This data set holds 13 crystals of space group C2/m with their density and bulk modulus, all calculated with PET-OMat-S using UPET.

| crystal | density (g/cm³) | bulk modulus (GPa) |
|---|---|---|
| MnSnAs2O8 | 4.604 | 68 |
| Co2Ni3Si10 | 4.893 | 149 |
| Ti5C2N3 | 5.153 | 248 |
| Ge3C | 5.506 | 92 |
| Cd5PbS6 | 6.079 | 61 |
| Al2CuAg2 | 7.106 | 95 |
| TiNb2N3 | 7.219 | 275 |
| TaNb2P3 | 7.825 | 164 |
| FeCo3 | 8.716 | 176 |
| HfTa2C3 | 13.755 | 286 |
| Zr4CoIr7 | 14.723 | 231 |
| W4Mo3 | 15.161 | 275 |
| NbW4 | 16.648 | 269 |

A higher density tended to go with a higher bulk modulus in this table. Zr4CoIr7 and TiNb2N3 did not fit this. The density of Zr4CoIr7 was higher (14.723 g/cm³ against 7.219 g/cm³), but its bulk modulus, 231 GPa, was lower than the 275 GPa of TiNb2N3. Likewise, Cd5PbS6 had a higher density than Co2Ni3Si10, 6.079 g/cm³ compared with 4.893 g/cm³. Its bulk modulus, at 61 GPa, was nevertheless lower than the 149 GPa recorded for Co2Ni3Si10. Of all entries, HfTa2C3 had the highest bulk modulus, at 286 GPa, and Cd5PbS6 the lowest, at 61 GPa.